Data on minimum direct gap and density for crystals of two elements

Calculations with PBE+D3 in GPAW 26.7.0 supplied the minimum direct gap and density shown here for 9 crystals of two elements. Mean atomic mass is not a calculated result but follows from the chemical formula.

<table>
<tr><th>crystal</th><th>structure</th><th>minimum direct gap (eV)</th><th>density (g/cm³)</th><th>mean atomic mass (u)</th></tr>
<tr><td>Li2S</td><td>antifluorite</td><td>4.4</td><td>1.7</td><td>15</td></tr>
<tr><td>SiC</td><td>P6_3mc</td><td>3.1</td><td>3.2</td><td>20</td></tr>
<tr><td>BP</td><td>zinc blende</td><td>3.4</td><td>3.0</td><td>21</td></tr>
<tr><td>BAs</td><td>zinc blende</td><td>3.3</td><td>5.2</td><td>43</td></tr>
<tr><td>MgBr2</td><td>R-3m</td><td>4.3</td><td>3.8</td><td>61</td></tr>
<tr><td>BaS</td><td>NiAs type</td><td>2.3</td><td>4.3</td><td>85</td></tr>
<tr><td>SnSe2</td><td>CdI2 type</td><td>1.0</td><td>5.8</td><td>92</td></tr>
<tr><td>CdSe</td><td>wurtzite</td><td>0.6</td><td>5.6</td><td>96</td></tr>
<tr><td>SbI3</td><td>R-3</td><td>2.1</td><td>4.9</td><td>126</td></tr>
</table>

Across the table, density mostly falls as minimum direct gap increases, so a larger minimum direct gap tends to mean a lower density. BAs and BaS run against this tendency: BAs has the larger minimum direct gap of the two (3.3 eV against 2.3 eV), yet its density is higher (5.2 g/cm³ against 4.3 g/cm³). SnSe2 has the highest density in the table, at 5.8 g/cm³, and Li2S the lowest, at 1.7 g/cm³.